# Crystals of space group Imm2: volume per atom, shear modulus and bulk modulus

Calculations with MACE-MPA-0, performed in MACE 0.3.16, yield the volume per atom, shear modulus and bulk modulus of the 9 crystals of space group Imm2 listed below. The mean atomic mass given in the table is not a result of the calculations but follows directly from the chemical formula.

```
crystal     volume per atom (Å³)  shear modulus (GPa)  bulk modulus (GPa)  mean atomic mass (u)
Mg2HgSe2S                 27.152                   16                  46                    73
Al4GaIn2P7                22.314                   41                  86                    45
EuAlPtGe2                 20.315                   39                  84                   104
TiNbP2                    15.271                  100                 177                    51
Si2GeSnC2                 15.241                   49                  86                    45
Zr3HfNbN5                 11.885                  109                 265                    62
ScGa2InO6                 11.691                   72                 165                    40
TiTaN2                    10.344                  148                 329                    64
B3P2N                     10.080                  100                 182                    18
```

The bulk modulus ranges from 46 GPa for Mg2HgSe2S to 329 GPa for TiTaN2. The bulk modulus and the shear modulus tend to rise together across the table. The mean bulk modulus is 259 GPa over the 3 crystals that contain nitrogen and 107 GPa over the remaining ones.